Crystals of three elements compared by band gap and width of the top valence band

This section collects band gap and width of the top valence band for 10 crystals of three elements. The values are results of PBEsol calculations carried out with the unnamed plane-wave code. With PBEsol, calculated band gaps tend to be smaller than the measured values.

| crystal | structure | band gap (eV) | top valence band width (eV) |
|---|---|---|---|
| TaTlO3 | cubic perovskite | 0.6 | 2.4 |
| AlBN2 | chalcopyrite | 2.7 | 1.1 |
| RhAgO2 | R-3m | 0.4 | 1.1 |
| Mg2NbN3 | C2/c | 1.3 | 1.0 |
| Mg2RuH6 | Fm-3m | 3.0 | 0.9 |
| PbZrO3 | R3c | 3.0 | 0.7 |
| K2NiO2 | I4/mmm | 0.7 | 0.7 |
| InHO2 | Pnnm | 2.0 | 0.5 |
| CaSnF6 | Fm-3m | 5.7 | 0.2 |
| Cs2GeF6 | Fm-3m | 6.3 | 0.0 |

When the crystals are compared pairwise, the one with the larger width of the top valence band mostly has the smaller band gap. An exception is found in AlBN2 and K2NiO2. The width of the top valence band is 1.1 eV for AlBN2 and 0.7 eV for K2NiO2, so AlBN2 has the larger width of the top valence band, while its band gap, 2.7 eV, is larger than that of K2NiO2, 0.7 eV.